**Calculated defect formation energy and maximum gap near the Fermi level of aluminium interstitials**

For 11 aluminium interstitials, we collect here the defect formation energy and maximum gap near the Fermi level as calculated with PBEsol using GPAW.

<table>
<tr><th>crystal</th><th>crystal structure</th><th>defect</th><th>defect formation energy (eV)</th><th>max. gap near the Fermi level (eV)</th></tr>
<tr><td>AlF3</td><td>R-3c</td><td>Al interstitial, cell of 33 atoms</td><td>20.94</td><td>3.925</td></tr>
<tr><td>AlN</td><td>P6_3/mmc</td><td>Al interstitial, cell of 49 atoms</td><td>13.64</td><td>2.012</td></tr>
<tr><td>AlIn2N3</td><td>Cmc2_1</td><td>Al interstitial, cell of 37 atoms</td><td>4.46</td><td>0.671</td></tr>
<tr><td>InAlN2</td><td>P3m1</td><td>Al interstitial, cell of 37 atoms</td><td>4.06</td><td>0.787</td></tr>
<tr><td>Al4AsP3</td><td>R3m</td><td>Al interstitial, cell of 49 atoms</td><td>3.55</td><td>0.389</td></tr>
<tr><td>AlAs</td><td>Imm2</td><td>Al interstitial, −1.6% biaxial strain in the (110) plane, cell of 33 atoms</td><td>3.53</td><td>0.705</td></tr>
<tr><td>Al3AsP2</td><td>C222</td><td>Al interstitial, cell of 25 atoms</td><td>3.16</td><td>0.461</td></tr>
<tr><td>Al2GaAs3</td><td>Imm2</td><td>Al interstitial, cell of 31 atoms</td><td>3.04</td><td>0.386</td></tr>
<tr><td>AlCuSe2</td><td>I-42d</td><td>Al interstitial, cell of 33 atoms</td><td>2.81</td><td>0.375</td></tr>
<tr><td>Al3SbAs2</td><td>I-4m2</td><td>Al interstitial, cell of 31 atoms</td><td>2.25</td><td>0.597</td></tr>
<tr><td>Al4Sb3P</td><td>P-43m</td><td>Al interstitial, cell of 33 atoms</td><td>1.43</td><td>0.571</td></tr>
</table>

The maximum gap near the Fermi level and the defect formation energy tend to rise together, with a larger maximum gap near the Fermi level generally accompanied by a higher defect formation energy. Still, there are departures from the trend, such as the Al interstitial in Al3SbAs2 and the Al interstitial in Al4AsP3. Here the Al interstitial in Al3SbAs2 has the larger maximum gap near the Fermi level, at 0.597 eV against 0.389 eV, while its defect formation energy is lower, at 2.25 eV against 3.55 eV. At one end of the range sits the Al interstitial in AlF3, with a maximum gap near the Fermi level of 3.925 eV. At the other end is the Al interstitial in AlCuSe2, with 0.375 eV.